Calculations with PBE, carried out in VASP, give the density and volume per atom of the 10 crystals that contain calcium listed below. Unlike the other columns, the mean atomic mass is not calculated but follows directly from the formula.

| crystal | structure | density (g/cm³) | mean atomic mass (u) | volume per atom (Å³) |
|---|---|---|---|---|
| CaTa2 | P6_3/mmc | 10.4 | 134 | 21.4 |
| CaMg2Bi2 | P-3m1 | 5.5 | 101 | 30.7 |
| CaLa2Cd3 | P6/mmm | 5.4 | 109 | 33.8 |
| CaHfS2 | P4/mmm | 3.5 | 71 | 33.9 |
| BaCaS2 | P4/mmm | 3.4 | 60 | 29.2 |
| CaS3 | Pmmm | 2.6 | 34 | 22.0 |
| CaBeBC | P3m1 | 2.4 | 18 | 12.2 |
| Ca3S | Cu3Au type | 2.1 | 38 | 30.7 |
| Ca2ScC | P4_2/mmc | 1.8 | 34 | 31.8 |
| K3Ca3Se | Pm-3m | 1.4 | 45 | 52.2 |

Where the mean atomic mass is higher, the density is mostly higher too. Compared with CaBeBC, K3Ca3Se has the higher mean atomic mass (45 u against 18 u). Even so, its density is lower: 1.4 g/cm³ against 2.4 g/cm³. Despite having heavier atoms, K3Ca3Se is less dense than CaBeBC. This follows entirely from the room those atoms occupy: 52.2 Å³ per atom, whereas CaBeBC needs only 12.2 Å³. Of all the entries, CaTa2 reaches the highest density and K3Ca3Se the lowest density, at 10.4 g/cm³ and 1.4 g/cm³ respectively.